# The density and volume per atom of crystals of space group Pnma that contain phosphorus from calculation

Using the unnamed code, I obtained the density and volume per atom of 15 crystals of space group Pnma that contain phosphorus at the r2SCAN level. These calculated values are listed in the table. I obtained the mean atomic mass from the chemical formula alone, not from the calculations.

```
crystal  density (g/cm³)  mean atomic mass (u)  volume per atom (Å³)
CuPS                4.05                  42.2                 17.30
Li2MgP              1.71                  17.3                 16.81
NaMnPO4             3.47                  24.7                 11.82
AlSiP3              2.76                  29.6                 17.80
Ag3PO4              6.24                  52.3                 13.93
YP2                 4.38                  50.3                 19.05
ZrRuP               8.10                  74.4                 15.26
CrP                 5.76                  41.5                 11.97
CuPSe               4.96                  57.8                 19.34
MgNi2P              5.71                  43.2                 12.54
WP                 12.27                 107.4                 14.54
Na3PO4              2.48                  20.5                 13.70
Pd3P                9.93                  87.6                 14.65
FeP                 6.36                  43.4                 11.33
Li3PO4              2.46                  14.5                  9.75
```

On the whole, the mean atomic mass rises with the density: where the density is higher, the mean atomic mass is mostly higher too. I find a departure from this tendency in CrP and YP2. The density is 5.76 g/cm³ for CrP and 4.38 g/cm³ for YP2, so it is higher for CrP, yet the mean atomic mass of CrP, 41.5 u, is lower than the 50.3 u of YP2. The lower density of YP2 compared with CrP, despite its heavier atoms, follows from its volume per atom: 19.05 Å³ for YP2 against 11.97 Å³ for CrP. At 12.27 g/cm³, the density of WP is the highest in the table. The lowest density, 1.71 g/cm³, belongs to Li2MgP.